Crystals that contain gold and their calculated volume per atom and density

In the table below are the volume per atom and density of 9 crystals that contain gold. These values were not taken from elsewhere but calculated by us with MACE-MPA-0 in MACE 0.3.16. The column for mean atomic mass is derived from the formulas alone and required no calculation.

```
crystal,volume per atom (Å³),mean atomic mass (u),density (g/cm³)
CuAu3 (Cu3Au type),16.7,164,16.251
ZnAu (NiAs type),19.0,131,11.442
InAg2AuPd (R3m),18.6,127,11.333
In4Ni7Au (P2/m),14.5,89,10.177
MgAu (P4/nmm),19.0,111,9.655
Mn6GaAuC2 (P4/mmm),12.0,62,8.566
SrAu2SnO4 (P-3m1),17.7,83,7.768
Ti2CuAuSi4 (P-4m2),14.5,59,6.701
GaAuTeS (R3m),28.2,107,6.276
```

- Among these crystals, CuAu3 has the highest density, at 16.251 g/cm³, while GaAuTeS has the lowest, at 6.276 g/cm³.
- As the density becomes higher, the mean atomic mass generally becomes higher as well, though a few crystals may depart from this pattern.
- This tendency does not hold everywhere. Mn6GaAuC2 has a higher density than GaAuTeS (8.566 g/cm³ against 6.276 g/cm³), yet its mean atomic mass of 62 u is lower than the 107 u of GaAuTeS.
- Although the atoms of GaAuTeS are heavier, it is the less dense of the two because they take up more room, with a volume per atom of 28.2 Å³ against 12.0 Å³ for Mn6GaAuC2. Since density is the mean atomic mass divided by the volume per atom, the larger volume accounts for the result.